**Calculated volume per atom and density of crystals of space group P4/mmm**

What follows is a table of 10 crystals of space group P4/mmm together with their volume per atom and density. The values are not measured but calculated, using PBE as implemented in VASP 6.6.1. The mean atomic mass in the table is not a result of the calculations but follows directly from the chemical formula.

| crystal | volume per atom (Å³) | density (g/cm³) | mean atomic mass (u) |
|---|---|---|---|
| Ti5MoSi | 17.3 | 4.99 | 51.9 |
| Ge2Sb2Se | 28.3 | 5.48 | 93.6 |
| Li2ZrN3 | 11.7 | 3.47 | 24.5 |
| Y2HfF | 26.5 | 5.88 | 93.8 |
| TiTa2 | 18.8 | 12.04 | 136.6 |
| SbP | 23.4 | 5.42 | 76.4 |
| Si3As | 15.9 | 4.15 | 39.8 |
| InSe3 | 22.1 | 6.60 | 87.9 |
| BaSr2S3 | 26.3 | 4.31 | 68.1 |
| AlGa2Sb3 | 23.4 | 6.28 | 88.6 |

The highest density in the table belongs to TiTa2 and the lowest to Li2ZrN3, the two values being 12.04 g/cm³ and 3.47 g/cm³. The mean atomic mass broadly follows the density, so that crystals whose density is higher tend to have a mean atomic mass that is higher too. A departure from this tendency is seen for InSe3 and Ge2Sb2Se. Of the two, InSe3 has the higher density, 6.60 g/cm³ compared with 5.48 g/cm³, whereas its mean atomic mass, 87.9 u, is lower than the 93.6 u of Ge2Sb2Se. The lower density of Ge2Sb2Se may seem surprising, given that its atoms are heavier than those of InSe3. The explanation lies wholly in the volume per atom, which is 28.3 Å³ for Ge2Sb2Se and only 22.1 Å³ for InSe3, and density is the mean atomic mass divided by this volume.